## Volume per atom and density of elemental crystals

Using the unnamed code with PBEsol, I obtained volume per atom and density for 7 elemental crystals. These are listed in the table.

```
crystal	structure	volume per atom (Å³)	density (g/cm³)
Br	Cmce	30.84	4.3
Ir	Imm2	14.15	22.6
I	Pm-3n	32.44	6.5
Br	diamond	40.23	3.3
P	Pm-3m	14.21	3.6
Te	hcp	29.37	7.2
Co	Pm-3m	12.10	8.1
```

Of all the crystals, Br (diamond) has the largest volume per atom, at 40.23 Å³, and Co has the smallest, at 12.10 Å³. In most cases a larger volume per atom goes along with a lower density. I and P are an exception. I has the larger volume per atom (32.44 Å³ against 14.21 Å³). Yet its density is higher, at 6.5 g/cm³ against 3.6 g/cm³. Why is I denser than P when its volume per atom is larger? Its atoms are heavier on average, at 126.9 u compared with 31.0 u, and density is mean atomic mass over volume per atom.